**Minimum direct gap, density and mean nearest-neighbour distance in a set of crystals that contain gallium**

Calculations with PBE, run in VASP, provide the minimum direct gap, density and mean nearest-neighbour distance of the 15 crystals that contain gallium listed below. Mean atomic masses are fixed by the chemical formula and therefore require no calculation. The calculations say nothing about whether all of these crystals can be prepared, and some of them have so far existed only on paper.

| crystal | structure | minimum direct gap (eV) | mean atomic mass (u) | density (g/cm³) | mean nearest-neighbour distance (Å) |
|---|---|---|---|---|---|
| Al4Ga4P7N | Cm | 0.28 | 38.60 | 3.3 | 2.271 |
| Al2GaB3P3N3 | P31m | 1.00 | 24.25 | 3.4 | 1.780 |
| AlGa2P3 | C222 | 1.71 | 43.23 | 3.4 | 2.381 |
| GaNO4 | P3_221 | 3.77 | 24.62 | 3.9 | 1.471 |
| Ga4P3N | P-4m2 | 0.51 | 48.23 | 4.4 | 2.257 |
| YGaH2O4 | Pm | 3.27 | 28.08 | 4.7 | 1.438 |
| GaCuSeS | I2_12_12_1 | 0.34 | 61.08 | 4.9 | 2.352 |
| Ga6SbAs4P | R3 | 0.15 | 72.56 | 5.0 | 2.464 |
| GaAs | wurtzite | 0.17 | 72.32 | 5.1 | 2.485 |
| YAl2GaN4 | Cmmm | 2.03 | 33.58 | 5.3 | 2.131 |
| Al3Ga2In3N8 | P3m1 | 0.52 | 42.31 | 5.5 | 1.975 |
| GaHO2 | Pa-3 | 2.46 | 25.68 | 5.5 | 1.412 |
| Ga2O3 | R-3 | 2.63 | 37.49 | 5.9 | 1.941 |
| GaInSnO5 | P2/m | 1.24 | 47.91 | 5.9 | 1.977 |
| LaGaO3 | Pnma | 3.41 | 51.33 | 6.9 | 2.094 |

At the upper end of the range of mean nearest-neighbour distances stands GaAs with 2.485 Å, and at the lower end GaHO2 with 1.412 Å. As a rule, those crystals whose mean nearest-neighbour distance is larger also have a mean atomic mass that is higher. Not every pair follows the trend. Al4Ga4P7N, whose mean nearest-neighbour distance is larger than that of GaInSnO5 (2.271 Å versus 1.977 Å), has a mean atomic mass of 38.60 u, which is lower than the 47.91 u found for GaInSnO5.